# Sheets that contain magnesium and their ionisation energy and band gap

We calculated the ionisation energy and band gap of 7 sheets that contain magnesium with HSE06@PBE, using GPAW 26.7.0. The results are given in the table. All structures were first relaxed with r2SCAN+D3(BJ).

| crystal | form | ionisation energy (eV) | band gap (eV) |
|---|---|---|---|
| MgCd2Cl6 | 2 layers | 8.9 | 5.336 |
| MgZnI4 | single layer | 6.8 | 2.973 |
| Mg4I5Br3 | single layer | 7.0 | 4.716 |
| Mg2H2O3 | single layer | 5.1 | 4.254 |
| Mg3ICl5 | single layer | 7.9 | 6.149 |
| MgCdH4O4 | 2 layers | 5.4 | 4.101 |
| MgI2 | 3 layers | 7.0 | 4.560 |

There is a tendency for the band gap to increase with the ionisation energy. The tendency does not hold for MgZnI4 and Mg2H2O3. Although the ionisation energy of MgZnI4 is higher (6.8 eV against 5.1 eV), its band gap is smaller (2.973 eV against 4.254 eV).